The table lists the density of states near the Fermi level and volume per atom of 8 crystals of space group P-3m1 that contain phosphorus, calculated with LDA in CP2K. Unlike the other columns, the mean atomic mass is fixed by the formula.

```
crystal  DOS within 0.2 eV of the Fermi level (states/eV per atom)  volume per atom (Å³)  mean atomic mass (u)
In2PN                                                        0.379                  16.2                 68.66
AlSb2P3                                                      0.352                  19.4                 60.57
AlIn2P3                                                      0.453                  18.6                 58.26
ZrCu2P2                                                      0.140                  14.7                 56.05
MnMoP2                                                       0.468                  12.9                 53.21
BSbP2                                                        0.265                  16.9                 48.63
Al2PN                                                        0.282                  11.3                 24.74
B2PN                                                         0.278                   7.5                 16.65
```

The volume per atom is largest for AlSb2P3, at 19.4 Å³, and smallest for B2PN, at 7.5 Å³. Broadly, mean atomic mass and volume per atom rise together, so a higher mean atomic mass usually means a larger volume per atom. Compare In2PN and AlIn2P3: the mean atomic mass is 68.66 u against 58.26 u, so higher for In2PN, but the volume per atom of In2PN, 16.2 Å³, is smaller than the 18.6 Å³ of AlIn2P3. Averaged over the 3 crystals that contain nitrogen, the volume per atom is 11.7 Å³, against 16.5 Å³ for the remainder.